The table below lists the minimum direct gaps of 12 crystals of space group I-4, which we calculate with AM05 in VASP 6.6.1. The calculations start from crystal structures relaxed with PBEsol. We take the mean atomic mass directly from the formula rather than from the calculations.

| crystal | minimum direct gap (eV) | mean atomic mass (u) |
|---|---|---|
| In2HgTe4 | 0.52 | 134 |
| Si4GeC5 | 1.98 | 25 |
| Si5GeN8 | 3.84 | 23 |
| NaInRe2O8 | 1.95 | 53 |
| Si4SnC5 | 2.05 | 29 |
| Ga2HgTe4 | 0.76 | 121 |
| NaCuRe2O8 | 2.00 | 49 |
| ZrSi4C5 | 1.94 | 26 |
| Cu2ZnSnS4 | 0.21 | 55 |
| HfSi5N8 | 3.45 | 31 |
| NaAuRe2O8 | 1.24 | 60 |
| Si4PbC5 | 2.32 | 38 |

The table shows a general tendency for the minimum direct gap to decrease as the mean atomic mass increases, although not in every case. An exception is NaCuRe2O8: its mean atomic mass of 49 u is higher than that of ZrSi4C5 (26 u), while its minimum direct gap of 2.00 eV is larger than that of ZrSi4C5 (1.94 eV). Si5GeN8 has the largest minimum direct gap in the table, 3.84 eV, and Cu2ZnSnS4 has the smallest, 0.21 eV.

Not every crystal here is known to exist outside of calculations, and this kind of calculation cannot settle whether it can be made.